# Calculated Poisson's ratio and elastic constant C11 for crystals of space group R3m

We ran PET-OMat-S calculations in UPET on 12 crystals of space group R3m, and the table shows the resulting Poisson's ratio and elastic constant C11.

| crystal | Poisson's ratio | C11 (GPa) |
|---|---|---|
| CdNiS2 | 0.42 | 87.8 |
| ZnIn3Pt2 | 0.42 | 111.8 |
| CdCuSe2 | 0.40 | 65.7 |
| Mg5Hg3Se4S4 | 0.35 | 72.7 |
| Ta3WMo3 | 0.34 | 338.0 |
| ScInN2 | 0.33 | 212.6 |
| GaIn7Sb7As | 0.31 | 65.8 |
| BaZrPCl | 0.30 | 70.2 |
| LiInS2 | 0.30 | 69.1 |
| YSc2In2N5 | 0.25 | 328.0 |
| HfCrCN | 0.24 | 432.5 |
| CaSiGe | 0.19 | 111.3 |

Splitting the table helps here: the 3 crystals that contain nitrogen reach a mean Poisson's ratio of 0.27, and the remaining ones 0.34. We could not find any clear connection between the Poisson's ratio and the elastic constant C11 in these crystals. Whether all of these crystals can be made is not something these calculations can answer, and some of them exist only on paper.